### Sheets that contain sulfur: computed effective hole mass, layer spacing and effective electron mass

Listed here are the effective hole mass, layer spacing and effective electron mass of 17 sheets that contain sulfur. All values were obtained from PBE+D3(BJ) calculations run in GPAW 26.7.0.

| crystal | form | hole mass (mₑ) | layer spacing (Å) | electron mass (mₑ) |
|---|---|---|---|---|
| MoS2 | 3 layers | 0.758 | 6.02 | 0.666 |
| Sn4TeSe4S3 | 2 layers | 0.397 | 6.04 | 0.325 |
| Ta2BiPS4O4 | 2 layers | 3.137 | 5.24 | 0.657 |
| Sb2S3 | 3 layers | 1.965 | 9.08 | 0.152 |
| In4TeSe2S | 2 layers | 2.220 | 8.40 | 0.168 |
| InS | 4 layers | 2.654 | 8.03 | 0.201 |
| Sb2TeSeS | 2 layers | 0.357 | 9.52 | 0.120 |
| Zr2Se3S | 2 layers | 0.187 | 6.00 | 0.379 |
| SnS2 | 5 layers | 1.933 | 5.84 | 0.382 |
| PtS2 | 4 layers | 9.193 | 4.72 | 0.359 |
| GaInSeS | 4 layers | 2.233 | 8.05 | 0.170 |
| Bi2S3 | 2 layers | 3.910 | 9.18 | 0.263 |
| ZrHf3Se7S | 2 layers | 0.185 | 6.07 | 0.330 |
| In8Se5S3 | 2 layers | 4.350 | 8.25 | 0.178 |
| WMo2S6 | 2 layers | 1.072 | 6.04 | 0.439 |
| GaInS2 | 4 layers | 3.600 | 7.88 | 0.210 |
| PtSnS4 | 3 layers | 0.903 | 5.34 | 0.637 |

Effective electron mass and layer spacing run roughly against each other: the crystals with a larger effective electron mass mostly have a smaller layer spacing. A counterexample is given by MoS2 and PtS2. Although MoS2 has the larger effective electron mass (0.666 mₑ against 0.359 mₑ), a larger layer spacing is obtained for it (6.02 Å against 4.72 Å). Likewise, for Bi2S3 and GaInSeS the effective electron mass is larger for Bi2S3 (0.263 mₑ against 0.170 mₑ), while the layer spacing of Bi2S3 is larger (9.18 Å against 8.05 Å). Of the crystals listed, 5 contain indium. Their mean effective electron mass is 0.185 mₑ, against 0.392 mₑ for the remainder. The largest effective electron mass in the table is found for MoS2 (0.666 mₑ), and the smallest effective electron mass for Sb2TeSeS (0.120 mₑ).